# Computed density of states near the Fermi level and maximum atomic spin moment for a set of sheets that contain vanadium

In the table, 14 sheets that contain vanadium are listed together with their density of states near the Fermi level and maximum atomic spin moment, obtained from LDA calculations performed in CP2K 2026.2. Prior to these calculations, the structures had been relaxed using PBE+D3(BJ).

```
crystal	form	DOS within 0.2 eV of the Fermi level (states/eV per atom)	max. spin moment of an atom (μB)
VSn2Se3S3	single layer	0.319	0.703
VSn2S6	single layer	0.435	1.133
VSnSeS3	2 layers	0.489	0.947
VSnSe4	2 layers	0.494	1.084
V2AsPS6	single layer	0.548	2.107
VSeS	single layer	0.576	0.854
VCrS4	single layer	0.588	0.000
ZrVTe2Se2	single layer	0.596	1.629
ZrVAs2Cl2	single layer	0.613	1.126
VS2	single layer	0.635	0.794
V2CO2	2 layers	0.785	0.455
VBrO	2 layers	0.825	2.112
VTe2	2 layers	0.838	0.016
VClO	2 layers	0.844	2.105
```

The lowest density of states near the Fermi level was calculated for VSn2Se3S3, 0.319 states/eV per atom, whereas VClO reaches the highest density of states near the Fermi level in the set, 0.844 states/eV per atom. The maximum atomic spin moments and densities of states near the Fermi level in the table show no consistent connection.